## Results for films that contain sulfur: surface energy, ionisation energy and band gap

The table lists the surface energy, ionisation energy and band gap of 8 films that contain sulfur, calculated with PBE in GPAW.

```
crystal,crystal structure,film,surface energy (J/m²),ionisation energy (eV),band gap (eV)
Zn3Be3Se2S4(010),Cm,11.2 Å,0.40,6.13,2.85
Ga2SeS2(100),Imm2,3.7 Å,0.27,6.08,2.46
ZnCdSeS(11-20),R3m,8.2 Å,0.21,5.86,1.70
ScInS3(010),Cm,7.6 Å,0.40,6.40,1.51
PbSnS2(110),Pmc2_1,5.9 Å,0.18,4.43,1.19
CuBS2(110),I-42d,5.3 Å,0.25,5.56,1.17
SnPb2Se2S(11-20),P3m1,8.6 Å,0.20,4.49,1.00
PtS(101),P4_2/mmc,9.2 Å,0.77,5.45,0.33
```

The largest and smallest values of band gap are found for Zn3Be3Se2S4(010) (2.85 eV) and PtS(101) (0.33 eV) respectively. There is a positive tendency: where the band gap is larger, the ionisation energy is usually higher.

The tendency does not hold for Ga2SeS2(100) and ScInS3(010). Although Ga2SeS2(100) has a larger band gap (2.46 eV against 1.51 eV), its ionisation energy is lower (6.08 eV against 6.40 eV). A close match in band gap (1.19 eV for PbSnS2(110), 1.17 eV for CuBS2(110)) does not carry over to ionisation energy, which is 4.43 eV for PbSnS2(110) and 5.56 eV for CuBS2(110).